### Formation energy, band gap, volume per atom and density computed for a set of crystals that contain yttrium

Below are the calculated formation energy, band gap, volume per atom and density of 9 crystals that contain yttrium. The calculations used PBE as implemented in VASP 6.6.1. It should be kept in mind that these calculations say nothing about whether each crystal can actually be made. Some of them are known only on paper.

```
crystal    structure  formation energy (eV/atom)  band gap (eV)  volume per atom (Å³)  density (g/cm³)
YFe3            R-3m                       −0.07          0.000                15.115             7.04
YGa4N5          Immm                       −0.25          0.386                10.904             6.67
GdY2SbC       P4/mmm                       −0.68          0.000                23.440             6.64
Y2Ga8Cu       P4/mmm                       −0.40          0.000                18.942             6.37
Y6SnPb        P4/mmm                       −0.35          0.000                28.651             6.23
YGaO3            R3c                       −2.67          3.372                11.770             5.83
LaYTi2O6      P4/mmm                       −3.09          0.000                12.047             5.78
YSbSe3          Immm                       −0.79          0.000                27.526             5.40
BaCaYSbO6      F-43m                       −2.60          3.395                14.886             5.40
```

In most pairs of crystals, the one with the larger volume per atom has the smaller band gap. A departure from this pattern is seen for BaCaYSbO6 and YGa4N5. Their volumes per atom are 14.886 Å³ and 10.904 Å³, so BaCaYSbO6 has the larger volume per atom, but the band gaps are 3.395 eV and 0.386 eV, so the band gap of BaCaYSbO6 is larger.